# Density of states near the Fermi level, work function and surface energy of films with (10-10) faces: calculated values

In the table, calculated values of the density of states near the Fermi level, work function and surface energy are given for 12 films with (10-10) faces. The calculations were performed with CP2K at the PBE level.

```
crystal         crystal structure    film  DOS within 0.2 eV of the Fermi level (states/eV per atom)  work function (eV)  surface energy (J/m²)
ReB2(10-10)              P6_3/mmc  10.1 Å                                                        0.3                4.85                   3.27
MoC(10-10)              NiAs type   7.6 Å                                                        0.4                4.51                   2.15
Hf3CN2(10-10)               P-3m1   5.6 Å                                                        0.5                3.94                   2.75
ZrAlN2(10-10)               P-3m1   5.2 Å                                                        0.5                3.92                   1.63
NbC(10-10)              NiAs type  10.8 Å                                                        0.5                3.51                   2.52
Hf2NbN3(10-10)              P-3m1   5.5 Å                                                        0.7                4.24                   2.48
Ni2Ge(10-10)             P6_3/mmc  10.5 Å                                                        0.7                4.52                   1.51
VMoAs2(10-10)               P-3m1  11.4 Å                                                        0.8                4.65                   1.30
In3Pd2(10-10)               P-3m1   4.0 Å                                                        0.8                4.07                   1.00
Hf2S(10-10)              P6_3/mmc   5.9 Å                                                        1.2                3.98                   2.06
ZrHf(10-10)                  R-3m   6.4 Å                                                        1.3                3.68                   1.63
Lu(10-10)                     hcp  18.2 Å                                                        1.7                3.25                   1.09
```

The density of states near the Fermi level ranges from 0.3 states/eV per atom for ReB2(10-10) to 1.7 states/eV per atom for Lu(10-10). A higher density of states near the Fermi level is, in most cases, accompanied by a lower surface energy. A departure from this tendency is seen for Hf2S(10-10) and Ni2Ge(10-10). Although the density of states near the Fermi level of Hf2S(10-10) (1.2 states/eV per atom) is higher than that of Ni2Ge(10-10) (0.7 states/eV per atom), its surface energy is higher, at 2.06 J/m² against 1.51 J/m². For Hf2NbN3(10-10) relative to ZrAlN2(10-10), too, the tendency is not observed. With 0.7 states/eV per atom against 0.5 states/eV per atom, the density of states near the Fermi level of Hf2NbN3(10-10) is higher, whereas its surface energy of 2.48 J/m² is higher than the value of 1.63 J/m² found for ZrAlN2(10-10). Averaged over the 3 crystals that contain carbon, the density of states near the Fermi level is 0.5 states/eV per atom. For the remaining crystals, the average is 0.9 states/eV per atom.